# Single layers: ionisation energy, electron affinity and band gap

For 12 single layers, the ionisation energy, electron affinity and band gap were calculated with PBEsol+D3 using GPAW 26.7.0, and the results are given below. The calculations used crystal structures that had been relaxed beforehand with r2SCAN+D3(BJ).

```
crystal    ionisation energy (eV)  electron affinity (eV)  band gap (eV)
MgCl2                        8.55                    2.22           6.33
Cd3Br4Cl2                    7.36                    3.96           3.40
BiBrO                        7.13                    4.87           2.26
PbI2                         6.17                    3.62           2.54
InSe                         5.97                    4.43           1.55
ZnPS3                        5.97                    3.74           2.23
GeSn2Se6                     5.72                    5.28           0.44
Sn3TeSe8                     5.54                    5.03           0.51
SnO                          5.36                    2.84           2.52
As2Se3                       5.07                    4.45           0.62
In2Te5                       5.00                    3.92           1.09
ZnCdH4O4                     3.98                    1.32           2.66
```

Among these crystals, the band gap is largest for MgCl2 (6.33 eV) and smallest for GeSn2Se6 (0.44 eV). Crystals with a larger electron affinity mostly have a smaller band gap. Compared with SnO, Cd3Br4Cl2 has a larger electron affinity (3.96 eV against 2.84 eV) but a larger band gap (3.40 eV against 2.52 eV), which runs against the trend. The tendency also fails for BiBrO and In2Te5. Although BiBrO has the larger electron affinity, 4.87 eV against 3.92 eV for In2Te5, its band gap of 2.26 eV is larger than that of In2Te5, which is 1.09 eV. Taking the 4 crystals that contain selenium separately, their mean band gap is 0.78 eV, compared with 2.88 eV for the remaining crystals.